Calculated formation energies of crystals that contain boron

For 9 crystals that contain boron we calculated the formation energies with PBE, running SIESTA 5.4.2, and the results are summarised below. The mean atomic mass follows from the formula alone and needs no calculation.

| crystal | structure | mean atomic mass (u) | formation energy (eV/atom) |
|---|---|---|---|
| ReWB | Fmmm | 127 | -0.252 |
| Al3Pt3BC | Amm2 | 86 | 0.135 |
| Ti3Ta3Si2B | P-62m | 84 | -0.578 |
| Ti3Ta3Si2B | P31m | 84 | -0.608 |
| Al3Ga2BSb6 | P3m1 | 80 | 0.017 |
| Al3Ga2BAs6 | P3m1 | 57 | -0.254 |
| LaAl2B | P6_222 | 51 | -0.161 |
| AlGa3B2P6 | Cm | 37 | -0.279 |
| FeNiB2 | Pmn2_1 | 34 | -0.337 |

Across these crystals, the formation energy shows no clear trend with the mean atomic mass. The mean formation energy is -0.108 eV/atom for the 5 crystals that contain aluminium and -0.444 eV/atom for the others.